# Volume per atom and density for a set of crystals with the rutile structure

We calculated the volume per atom and density for 10 crystals with the rutile structure and collected the results in the table below. The method was PBE, and the program was the unnamed code. We did not calculate the mean atomic mass. It came straight from the formula of each crystal.

```
crystal  mean atomic mass (u)  volume per atom (Å³)  density (g/cm³)
Be2Cd                      43                  17.1             4.22
Co2O                       45                  10.6             7.01
As2O                       55                  18.0             5.11
SnS2                       61                  24.4             4.15
SnSe2                      92                  28.9             5.30
Ru2Se                      94                  17.8             8.73
PtSe2                     118                  22.4             8.72
SnTe2                     125                  36.8             5.63
Ta2Mo                     153                  21.8            11.63
Pb2Se                     164                  36.3             7.52
```

Looking down the volume per atom column, we found the largest value for SnTe2 (36.8 Å³) and the smallest for Co2O (10.6 Å³). The mean atomic mass and the volume per atom tended to move together. Crystals whose mean atomic mass was higher mostly had a volume per atom that was larger. Not all crystals followed this. Compared with SnSe2, Ta2Mo had a higher mean atomic mass, 153 u against 92 u, and still a smaller volume per atom, 21.8 Å³ against 28.9 Å³. The mean volume per atom was 30.0 Å³ for the 3 crystals that contain tin and 20.6 Å³ for all the others. The volume per atom increased steadily along the series SnS2 24.4 Å³, SnSe2 28.9 Å³, SnTe2 36.8 Å³, where one element went down its group of the periodic table.